For 8 crystals that contain fluorine, net spin moment per atom and band gap on the k-point mesh were computed with PBE+U, using VASP, and are collected below. A gap below 0.1 eV counts as zero. The column for mean atomic mass is fixed by each formula and was not calculated.

\begin{tabular}{lrrr}
\hline
crystal & net moment per atom (μB) & gap on the k-point mesh (eV) & mean atomic mass (u) \\
\hline
CrCuO2F2 (P2\_1/m) & 0.17 & 0.21 & 31 \\
Na2FeCuF6 (P2\_1/c) & 0.30 & 0.27 & 28 \\
CrCu5F8 (R-3m) & 0.21 & 0.46 & 37 \\
NaMn2SnF9 (C2/c) & 0.61 & 0.99 & 33 \\
Na2ZnCoF7 (Ima2) & 0.00 & 1.32 & 28 \\
Ba3Cr2O5F2 (I4/mmm) & 0.00 & 2.44 & 53 \\
KNaMnF4 (P4/mmm) & 0.00 & 2.75 & 28 \\
NaAlFeF6 (Imma) & 0.00 & 3.38 & 24 \\
\hline
\end{tabular}

Set side by side, band gap on the k-point mesh and net spin moment per atom mostly run against each other, a larger band gap on the k-point mesh going with a smaller net spin moment per atom. An exception is NaMn2SnF9 against CrCuO2F2. Its band gap on the k-point mesh is larger (0.99 eV against 0.21 eV), yet its net spin moment per atom is larger (0.61 μB against 0.17 μB).